**Mean nearest-neighbour distance and work function of films that contain silver**

Calculated values of the mean nearest-neighbour distance and work function are reported for 12 films that contain silver. The unnamed code was used throughout, with PBE as the method.

```
crystal            crystal structure                     film  mean nearest-neighbour distance (Å)  work function (eV)
Cu3AgPt(11-20)                   R3m                    6.8 Å                                 2.53                4.48
NiCuAgSn(110)                      –   9 Å, Sn at the surface                                 2.63                4.35
Ti8Ag2O5(10-11)                    –  11 Å, Ag at the surface                                 2.09                4.29
CuAgSn(001)                   I4/mmm                   12.8 Å                                 2.74                4.28
Al6CoAg(010)                       –  12 Å, Co at the surface                                 2.60                4.23
Al6NiAg(010)                       –  12 Å, Ni at the surface                                 2.60                4.19
Al6CuAg(010)                       –  12 Å, Cu at the surface                                 2.65                4.12
Al3Ag(001)                      P2/c                   12.1 Å                                 2.83                4.06
SrAg2Hg(001)                    Cmcm                    3.8 Å                                 2.96                4.06
ScAg2(110)                    I4/mmm                    7.6 Å                                 2.89                3.98
In4CuAg(100)                    I422                   13.7 Å                                 2.81                3.94
Li2MgZnAg4(10-10)               R-3m                    5.3 Å                                 2.71                3.77
```

Of all entries, SrAg2Hg(001) shows the largest mean nearest-neighbour distance (2.96 Å) and Ti8Ag2O5(10-11) the smallest (2.09 Å). On the whole, crystals with a larger work function are found to have a smaller mean nearest-neighbour distance.

Contrary to this tendency, SrAg2Hg(001) has a larger work function than Li2MgZnAg4(10-10) (4.06 eV against 3.77 eV), while its mean nearest-neighbour distance is larger (2.96 Å against 2.71 Å). Although Ti8Ag2O5(10-11) and CuAgSn(001) have nearly equal values of the work function, 4.29 eV and 4.28 eV, the mean nearest-neighbour distance is 2.09 Å for Ti8Ag2O5(10-11) and 2.74 Å for CuAgSn(001).